**Computed bulk modulus and Young's modulus of crystals that contain nitrogen**

For 12 crystals that contain nitrogen I ran PBEsol calculations in VASP 6.6.1. The table gives the resulting bulk modulus and Young's modulus.

```
crystal      structure  bulk modulus (GPa)  Young's modulus (GPa)
ZrV3N4           Pm-3m               307.6                    437
ZrTiSi2N4O2         P1               111.2                    127
BaSrNF             R3m                55.4                     62
ScN          NiAs type               198.5                    319
Mg2SiSnN4          I-4               152.2                    197
PbCN2             R-3m                64.2                     51
Sc2AlN3         Cmc2_1               170.0                    187
Y3GaN4            R-3m               176.0                    190
Zn3SiGe2N6        C2/m               224.7                    279
InB2PN2          I-4m2               188.7                    292
YScAlInN4           Cm               191.2                    296
TaMoN2           P-3m1               364.4                    567
```

Crystals with a higher Young's modulus mostly have a higher bulk modulus too. One exception: YScAlInN4 has a higher Young's modulus than Zn3SiGe2N6, 296 GPa against 279 GPa, but its bulk modulus is lower, 191.2 GPa against 224.7 GPa. The bulk modulus is highest for TaMoN2, with 364.4 GPa, and lowest for BaSrNF, with 55.4 GPa. I cannot tell from these calculations whether every crystal here can be made. Some of them exist only on paper.